**Results for point defects in crystals that contain sulfur: maximum atomic spin moment and density of states near the Fermi level**

For 9 point defects in crystals that contain sulfur we calculated maximum atomic spin moment and density of states near the Fermi level with PBE+D3(BJ), using GPAW, and collected the results in the table.

| crystal | crystal structure | defect | max. spin moment of an atom (μB) | DOS within 0.4 eV of the Fermi level (states/eV per atom) |
|---|---|---|---|---|
| VWS4 | P-6m2 | 25% As | 0.4 | 0.429 |
| VWSe2S2 | P-6m2 | As-doped, cell of 24 atoms | 0.8 | 0.374 |
| TaMoSe2S2 | P-6m2 | Fe-doped, cell of 24 atoms | 1.2 | 0.459 |
| VSbS4 | P-6m2 | Pb-doped, cell of 24 atoms | 0.5 | 0.579 |
| VW2MoS8 | Pmm2 | Al-doped, cell of 24 atoms | 0.3 | 0.334 |
| VMoSe2S2 | P-6m2 | Sc-doped, +2.4% biaxial strain in the (0001) plane, cell of 24 atoms | 0.9 | 0.476 |
| NbWS4 | P-6m2 | Cr-doped, cell of 24 atoms | 0.9 | 0.301 |
| VReS4 | P-6m2 | 25% Sb | 0.4 | 0.415 |
| TiMoTe2S2 | P-6m2 | Sb-doped, cell of 24 atoms | 0.2 | 0.609 |

For these crystals, the density of states near the Fermi level and the maximum atomic spin moment show no evident connection.